Listed below are the bulk modulus and minimum optical phonon frequency of 14 crystals that contain silicon, each of them calculated at the MACE-MPA-0 level with MACE.

<table>
<tr><th>crystal</th><th>bulk modulus (GPa)</th><th>min. optical phonon at Γ (cm⁻¹)</th></tr>
<tr><td>Si5Ge4C (Imm2)</td><td>71</td><td>73</td></tr>
<tr><td>Si6Ge5Sn (P3m1)</td><td>75</td><td>43</td></tr>
<tr><td>Si5Ge2C3 (R3m)</td><td>103</td><td>57</td></tr>
<tr><td>Si6GePb2C7 (P3m1)</td><td>114</td><td>15</td></tr>
<tr><td>VSi2B (R3m)</td><td>147</td><td>168</td></tr>
<tr><td>ThFe2SiC (Cmcm)</td><td>151</td><td>80</td></tr>
<tr><td>Ni7Si2Ge2 (P3m1)</td><td>163</td><td>52</td></tr>
<tr><td>Ru4Si3Sn (R3)</td><td>163</td><td>118</td></tr>
<tr><td>Hf2NbNiSi4 (Pm)</td><td>164</td><td>88</td></tr>
<tr><td>ZrTiCo4Si4 (C2/m)</td><td>188</td><td>109</td></tr>
<tr><td>NiMoSi (half-Heusler)</td><td>196</td><td>173</td></tr>
<tr><td>Pt7IrSi8 (Pm)</td><td>199</td><td>30</td></tr>
<tr><td>Hf2SiGeO8 (Cmmm)</td><td>212</td><td>55</td></tr>
<tr><td>Ni2Ir2SiGe (P-6m2)</td><td>263</td><td>−98</td></tr>
</table>

The bulk modulus offers little guidance as to the minimum optical phonon frequency here, since the two show no clear connection across the table. The highest minimum optical phonon frequency in the table is found for NiMoSi, namely 173 cm⁻¹, and the lowest for Ni2Ir2SiGe, namely −98 cm⁻¹. Averaging the minimum optical phonon frequency separately gives 28 cm⁻¹ for the 7 crystals that contain germanium and 109 cm⁻¹ for the rest of the table. Negative values in the phonon table should be read as imaginary frequencies. Wherever they occur, the structure cannot be regarded as stable in this form.